Crystals of space group Pmmm, longitudinal speed of sound and bulk modulus

For 6 crystals of space group Pmmm I computed the longitudinal speed of sound and bulk modulus using PBE as implemented in GPAW 26.7.0. The values are collected below. Mean atomic masses follow from the formulas and are given here only for comparison.

```
crystal,mean atomic mass (u),longitudinal speed of sound (km/s),bulk modulus (GPa)
Ti2AlGa,48.11,6.473,118.40
CsCdIF2,82.04,3.033,30.50
CsSnI2Cl,108.17,2.387,15.58
ZrAlB4,26.91,9.193,217.93
ZrTaGe2,104.36,4.726,133.92
ZrTaSi2,82.09,5.386,144.31
```

Of all entries, ZrAlB4 comes out with the highest bulk modulus (217.93 GPa), while CsSnI2Cl has the lowest (15.58 GPa). Where the bulk modulus is higher, the longitudinal speed of sound tends to be higher too, with some exceptions. An exception I find is ZrTaGe2, whose bulk modulus (133.92 GPa) is higher than that of Ti2AlGa (118.40 GPa) while its longitudinal speed of sound (4.726 km/s) is lower than that of Ti2AlGa (6.473 km/s).